## Density and mean nearest-neighbour distance of crystals that contain oxygen

For each of 17 crystals that contain oxygen, the table gives density and mean nearest-neighbour distance. These are PET-OMat-S results obtained with UPET 0.3.1.

| crystal | structure | density (g/cm³) | mean nearest-neighbour distance (Å) |
|---|---|---|---|
| ZrSiO4 | P-6m2 | 2.14 | 1.71 |
| SiO2 | P6_422 | 2.37 | 1.62 |
| HfTiV2O8 | P1 | 5.70 | 1.91 |
| SrCo3O4 | Pm-3m | 5.63 | 2.30 |
| NbWO5 | I4mm | 4.39 | 1.92 |
| VO2 | P3_121 | 2.37 | 1.80 |
| MgAlInO4 | R3m | 4.73 | 1.96 |
| Li6Hf2O7 | C2/c | 5.44 | 2.01 |
| V2Cd2O7 | C2/m | 4.45 | 1.84 |
| Y2TiMnO6 | P2_1/m | 5.20 | 2.04 |
| Bi2SO2 | I4/mmm | 8.84 | 2.51 |
| ZnP2O6 | Cc | 2.92 | 1.57 |
| CdCu2O3 | P6_3mc | 5.99 | 2.00 |
| SrAs2O6 | P-31m | 4.74 | 1.95 |
| SnSiO4 | Pmmm | 5.59 | 1.89 |
| ScAl2FeO6 | P-3m1 | 4.03 | 1.92 |
| Sr2ZrHfO6 | Amm2 | 6.24 | 2.18 |

The table shows a tendency toward a larger mean nearest-neighbour distance in crystals with a higher density. One exception: HfTiV2O8, with density 5.70 g/cm³, has a mean nearest-neighbour distance of 1.91 Å, while MgAlInO4, with density 4.73 g/cm³, has 1.96 Å. So HfTiV2O8 has the higher density but its mean nearest-neighbour distance is smaller. Mean nearest-neighbour distance ranges from 1.57 Å for ZnP2O6 to 2.51 Å for Bi2SO2.